# Computed ionisation energy, electron affinity and minimum direct gap of films with (11-20) faces

The table below holds calculated values of ionisation energy, electron affinity and minimum direct gap for 13 films with (11-20) faces. All of them come from PBE0@PBE runs in GPAW. The calculations start from structures already relaxed with r2SCAN.

| crystal | crystal structure | film | ionisation energy (eV) | electron affinity (eV) | minimum direct gap (eV) |
|---|---|---|---|---|---|
| ZrSiC2(11-20) | R3m | 9.9 Å | 4.34 | 2.19 | 2.309 |
| HfSiC2(11-20) | R3m | 9.8 Å | 4.51 | 2.32 | 2.405 |
| KBiS2(11-20) | R-3m | 10.2 Å | 5.13 | 2.64 | 2.493 |
| CaCd2P2(11-20) | P-3m1 | 6.5 Å | 5.18 | 3.43 | 1.746 |
| InAlSb2(11-20) | P3m1 | 8.9 Å | 5.52 | 3.34 | 2.497 |
| NaInSe2(11-20) | R-3m | 6.0 Å | 5.72 | 3.18 | 2.544 |
| Al2GaAs3(11-20) | P3m1 | 10.1 Å | 5.97 | 3.87 | 2.435 |
| Al2InBP4(11-20) | P3m1 | 7.5 Å | 6.03 | 3.30 | 2.759 |
| ZnCdTe2(11-20) | P3m1 | 11.0 Å | 6.12 | 3.13 | 2.993 |
| KInS2(11-20) | R-3m | 7.9 Å | 6.28 | 2.17 | 4.191 |
| MgTe(11-20) | wurtzite | 9.1 Å | 6.77 | 2.61 | 4.164 |
| MgCdSeS(11-20) | P3m1 | 10.4 Å | 6.88 | 3.34 | 3.543 |
| Mg3Se2S(11-20) | P3m1 | 6.2 Å | 6.98 | 2.60 | 4.421 |

The ionisation energy peaks at 6.98 eV for Mg3Se2S(11-20) and bottoms out at 4.34 eV for ZrSiC2(11-20). In most pairs of crystals, the one with the higher ionisation energy also has the larger minimum direct gap.

CaCd2P2(11-20) and HfSiC2(11-20) go against this tendency: CaCd2P2(11-20) has the higher ionisation energy (5.18 eV against 4.51 eV), yet its minimum direct gap is smaller (1.746 eV against 2.405 eV). The mean ionisation energy is 6.88 eV for the 3 crystals that contain magnesium and 5.48 eV for all others.